# Results for crystals of space group P4/mmm that contain carbon: lattice parameter a, formation energy, Fermi velocity and elastic constant C13

The lattice parameter a, formation energy, Fermi velocity and elastic constant C13 in the following table are calculated values. They were obtained with PBEsol in VASP for 8 crystals of space group P4/mmm that contain carbon.

```
crystal  a (Å)  formation energy (eV/atom)  mean Fermi velocity (×10⁵ m/s)  C13 (GPa)
TiAlC2    3.02                      -0.104                           4.282     129.11
NbCrC2    3.05                      -0.157                           3.193     113.30
NbWC2     3.11                      -0.234                           8.170     149.46
NbMoC2    3.10                      -0.280                           6.942     144.77
HfWC2     3.16                      -0.451                           7.784     116.19
HfTiPC    3.46                      -0.712                           5.826      58.19
HfTiC2    3.16                      -0.910                           5.309     107.57
Zr2PC     3.53                      -0.933                           7.063      56.90
```

With 149.46 GPa, the elastic constant C13 of NbWC2 is the highest in this table. The elastic constant C13 of Zr2PC, 56.90 GPa, is the lowest. If you compare the formation energy and the elastic constant C13 column, you will see that a higher formation energy mostly goes with a higher elastic constant C13. TiAlC2 and NbWC2 go against this tendency. The formation energy is -0.104 eV/atom for TiAlC2 and -0.234 eV/atom for NbWC2, so it is higher for TiAlC2, but the elastic constant C13 of TiAlC2 is lower: 129.11 GPa compared with 149.46 GPa. Comparing NbCrC2 with NbMoC2 gives another case of this kind. Of the two, NbCrC2 has the higher formation energy (-0.157 eV/atom, compared with -0.280 eV/atom), yet its elastic constant C13 (113.30 GPa) is lower than that of NbMoC2 (144.77 GPa). The series NbCrC2 113.30 GPa, NbMoC2 144.77 GPa, NbWC2 149.46 GPa replaces one element by the next one down its group, and each replacement raises the elastic constant C13. The 3 crystals that contain niobium have a mean elastic constant C13 of 135.84 GPa, the others one of 93.59 GPa.